Crystals that contain cadmium, with calculated band gap and mean nearest-neighbour distance

Here you will find 10 crystals that contain cadmium, each with its band gap and mean nearest-neighbour distance. None of these values are measured. They come from PBE calculations run in Quantum ESPRESSO.

| crystal | structure | band gap (eV) | mean nearest-neighbour distance (Å) |
|---|---|---|---|
| Ca3Cd | Fm-3m | 0.000 | 3.510 |
| CdPtPb | P4/nmm | 0.000 | 2.865 |
| CdPd2 | P6_3/mmc | 0.000 | 2.790 |
| Cd6TeSe2S3 | P4/mmm | 0.000 | 2.788 |
| Na6CdCl8 | Fm-3m | 4.086 | 2.770 |
| CdHg3Te3S | Pmm2 | 0.000 | 2.741 |
| Mg3CdS4 | Pm-3m | 0.471 | 2.657 |
| MgCdTeS | R3m | 0.745 | 2.628 |
| ZnCd3Se2S2 | Fmm2 | 0.787 | 2.484 |
| Al2CdS4 | spinel | 2.432 | 2.460 |

The band gap and the mean nearest-neighbour distance mostly move in opposite directions: a larger band gap usually comes with a smaller mean nearest-neighbour distance. Na6CdCl8 and MgCdTeS are an example where the tendency fails: the band gap of Na6CdCl8 is larger (4.086 eV against 0.745 eV), and still its mean nearest-neighbour distance, 2.770 Å, is larger than the 2.628 Å found for MgCdTeS. Of the crystals listed, Ca3Cd has the largest mean nearest-neighbour distance (3.510 Å) and Al2CdS4 the smallest (2.460 Å).

Band gaps calculated with PBE are usually smaller than measured ones.